Crystals of space group I-4m2 that contain tin, volume per atom and density

9 crystals of space group I-4m2 that contain tin, volume per atom and density. All values calculated with AM05 in SIESTA.

| crystal | volume per atom (Å³) | density (g/cm³) |
|---|---|---|
| SnAs2Te2S2 | 24.9 | 5.6 |
| SnSb2Te2S2 | 27.8 | 5.8 |
| Ag2PdSnO4 | 12.8 | 8.2 |
| CuAg2Sn | 16.8 | 9.8 |
| SnBi2Te2S2 | 29.3 | 6.9 |
| TiSnO4 | 13.0 | 4.9 |
| Si2Sn | 24.8 | 3.9 |
| Si2Ge3Sn | 23.9 | 4.5 |
| SiSn | 21.1 | 5.8 |

The largest volume per atom belongs to SnBi2Te2S2, at 29.3 Å³. The smallest belongs to Ag2PdSnO4, at 12.8 Å³. In this table, volume per atom does not follow density in any clear way. Density in g/cm³ is 1.6605 times the mean atomic mass in u divided by the volume per atom in Å³.